### Films that contain antimony: ionisation energy and electron affinity

For 8 films that contain antimony, the ionisation energy and electron affinity were calculated with optB88-vdW using CP2K 2026.2, and the results are given below. Relaxed structures from PBEsol served as input for the calculations reported here.

| crystal | crystal structure | film | ionisation energy (eV) | electron affinity (eV) |
|---|---|---|---|---|
| Al2SbAs(11-20) | R3m | 6.3 Å | 5.3 | 5.1 |
| AlInSbAs(11-20) | R3m | 8.6 Å | 5.0 | 4.1 |
| Ga3SbAs2(100) | Imm2 | 8.2 Å | 4.8 | 3.9 |
| In5SbP4(100) | I-4m2 | 4.3 Å | 4.8 | 3.8 |
| GaBSb2(11-20) | P3m1 | 7.9 Å | 4.7 | 4.3 |
| Ge2Sb2Te5(010) | Cm | 6.0 Å | 4.4 | 3.9 |
| SrHfBiSb(11-20) | R3m | 4.3 Å | 4.3 | 3.5 |
| LuNiSb(110) | half-Heusler | 4.4 Å | 3.6 | 3.4 |

- The ionisation energy and the electron affinity largely increase together: the larger the electron affinity, the higher the ionisation energy in most cases.
- An exception to this tendency is GaBSb2(11-20): its electron affinity is larger than that of Ga3SbAs2(100) (4.3 eV against 3.9 eV), yet its ionisation energy is lower (4.7 eV against 4.8 eV).
- Among the listed crystals, the electron affinity of Al2SbAs(11-20) is largest and that of LuNiSb(110) is smallest, with 5.1 eV and 3.4 eV respectively.
- A mean electron affinity of 4.4 eV is obtained for the 3 crystals that contain arsenic, compared with 3.8 eV for the others.